Crystals that contain arsenic and their transverse speed of sound, density of states near the Fermi level, longitudinal speed of sound and bulk modulus

The table lists the transverse speed of sound, density of states near the Fermi level, longitudinal speed of sound and bulk modulus of 8 crystals that contain arsenic. All values were calculated with PBEsol in VASP.

```
crystal      structure  transverse speed of sound (km/s)  DOS within 0.2 eV of the Fermi level (states/eV per atom)  longitudinal speed of sound (km/s)  bulk modulus (GPa)
Ga2AsCl         Pmn2_1                               1.6                                                       0.06                                 3.2                27.0
BaAgAs           P-6m2                               2.2                                                       0.12                                 3.8                52.9
AlInSbAs          Pmm2                               2.4                                                       0.40                                 4.3                54.4
CaAuAs    half-Heusler                               1.6                                                       0.06                                 3.6                69.9
YAs          rock salt                               3.1                                                       0.12                                 5.2                82.9
Ga3As2N           P3m1                               2.6                                                       0.10                                 4.9                83.0
ZnCuAs    half-Heusler                               1.5                                                       0.12                                 4.0                91.3
NbAs           WC type                               3.6                                                       0.20                                 6.2               174.6
```

Crystals with a higher density of states near the Fermi level mostly have a higher longitudinal speed of sound. One exception is BaAgAs. It has a higher density of states near the Fermi level than Ga3As2N (0.12 states/eV per atom against 0.10 states/eV per atom), but a lower longitudinal speed of sound (3.8 km/s against 4.9 km/s). The trend likewise fails for AlInSbAs and YAs. With 0.40 states/eV per atom, AlInSbAs has a higher density of states near the Fermi level than YAs at 0.12 states/eV per atom. But AlInSbAs has a lower longitudinal speed of sound: 4.3 km/s against 5.2 km/s.